The following table summarises the mean nearest-neighbour distance, Fermi velocity, density of states near the Fermi level and density obtained so far for 11 crystals of space group Fm-3m. Every value comes from a calculation with PBEsol, run in the unnamed plane-wave code.

```
crystal  mean nearest-neighbour distance (Å)  mean Fermi velocity (×10⁵ m/s)  DOS within 0.2 eV of the Fermi level (states/eV per atom)  density (g/cm³)
BaSr3                                  4.098                             2.3                                                       1.36              3.1
Zr3Sn                                  3.027                             2.3                                                       1.45              7.6
Ni3Pd                                  2.473                             2.4                                                       1.62             10.1
TiCu3                                  2.527                             3.4                                                       0.73              8.0
Ni3Sn                                  2.532                             4.8                                                       0.68              9.8
SrMg3                                  3.298                             5.1                                                       0.69              2.4
Nb3Ru                                  2.764                             5.3                                                       0.57              9.7
Nb3W                                   2.802                             6.0                                                       1.06             11.3
YSn3                                   3.259                             6.1                                                       0.71              6.9
YMg3                                   3.142                             6.2                                                       0.47              2.8
Zn3Au                                  2.671                            14.3                                                       0.20             11.1
```

Of all the entries, Nb3W shows the highest density, namely 11.3 g/cm³, and SrMg3 the lowest, namely 2.4 g/cm³. In most cases, the crystals whose mean nearest-neighbour distance is larger are those whose density is lower.

The comparison between Nb3W and TiCu3 runs the other way. Although the mean nearest-neighbour distance of Nb3W is larger, at 2.802 Å against 2.527 Å, its density is higher, at 11.3 g/cm³ against 8.0 g/cm³. Although the mean nearest-neighbour distance of SrMg3 (3.298 Å) is very close to that of YSn3 (3.259 Å), the two differ clearly in density, with 2.4 g/cm³ against 6.9 g/cm³.